### Films that contain zinc: calculated ionisation energy and minimum direct gap

For each of 14 films that contain zinc, the workflow calculated the ionisation energy and minimum direct gap with PBE, using GPAW. The results are collected in the following table. Before these calculations, the crystal structures had been relaxed with a different method, PBEsol.

| crystal | crystal structure | film | ionisation energy (eV) | minimum direct gap (eV) |
|---|---|---|---|---|
| CdZnS2(11-20) | P3m1 | 7.9 Å | 6.122 | 2.203 |
| ZnCdTe2(110) | I-42d | 8.9 Å | 5.229 | 1.655 |
| ZnGaPS(11-20) | R3m | 3.8 Å | 5.845 | 2.720 |
| ZnTe(10-10) | – | 11 Å, Te at the surface | 5.113 | 1.739 |
| ZnHgSe2(11-20) | P3m1 | 4.1 Å | 5.701 | 2.188 |
| ZnSnP2(110) | I-42d | 8.0 Å | 5.129 | 1.182 |
| Zn2TeSe(11-20) | P3m1 | 4.1 Å | 5.748 | 2.738 |
| ZnCdSe2(11-20) | P3m1 | 8.3 Å | 5.808 | 1.812 |
| Zn2AsI(11-20) | P3m1 | 8.3 Å | 5.153 | 1.625 |
| Zn2PI(11-20) | R3m | 4.0 Å | 5.851 | 2.862 |
| Zn2CdHgS4(11-20) | P3m1 | 7.9 Å | 5.975 | 1.844 |
| Zn2CdTe3(100) | I-4m2 | 11.0 Å | 5.119 | 1.545 |
| ZnHgSeS(11-20) | P3m1 | 6.0 Å | 5.744 | 1.669 |
| Mg2Zn2TeSe3(11-20) | – | 8 Å, Te at the surface | 5.934 | 2.424 |

Among all entries, Zn2PI(11-20) shows the largest minimum direct gap and ZnSnP2(110) the smallest minimum direct gap, with values of 2.862 eV and 1.182 eV respectively. Across the table, crystals with a larger minimum direct gap mostly have a higher ionisation energy as well, although the link is not strict. The tendency does not hold for Zn2TeSe(11-20) and Zn2CdHgS4(11-20). Here the crystal with the larger minimum direct gap is Zn2TeSe(11-20) (2.738 eV against 1.844 eV), but the ionisation energy of Zn2TeSe(11-20) (5.748 eV) is lower than that of Zn2CdHgS4(11-20) (5.975 eV).